**Calculated transverse speed of sound and shear modulus of crystals of space group I4/mmm that contain palladium**

For 9 crystals of space group I4/mmm that contain palladium, the transverse speed of sound and shear modulus were calculated with PET-OMat-S, using UPET 0.3.1, and the results are collected in the table.

```
crystal     transverse speed of sound (km/s)  shear modulus (GPa)
In8CoCuPd2                               1.7                   23
AgPdSn                                   1.7                   28
Pd5Pt3                                   1.8                   46
MnPd4                                    2.1                   48
Mn2NiPd                                  2.3                   44
Fe4Pd                                    2.3                   47
Co3Pd2Pt2                                2.3                   75
Ni2PdPt                                  2.4                   76
Fe2Ni5Pd                                 3.1                   89
```

The shear modulus and the transverse speed of sound move mostly in the same direction: a higher shear modulus usually goes with a higher transverse speed of sound. Compare MnPd4 with Mn2NiPd: although MnPd4 has the higher shear modulus, 48 GPa as opposed to 44 GPa, its transverse speed of sound (2.1 km/s) is lower than that of Mn2NiPd (2.3 km/s). The shear modulus spans from 23 GPa for In8CoCuPd2 to 89 GPa for Fe2Ni5Pd.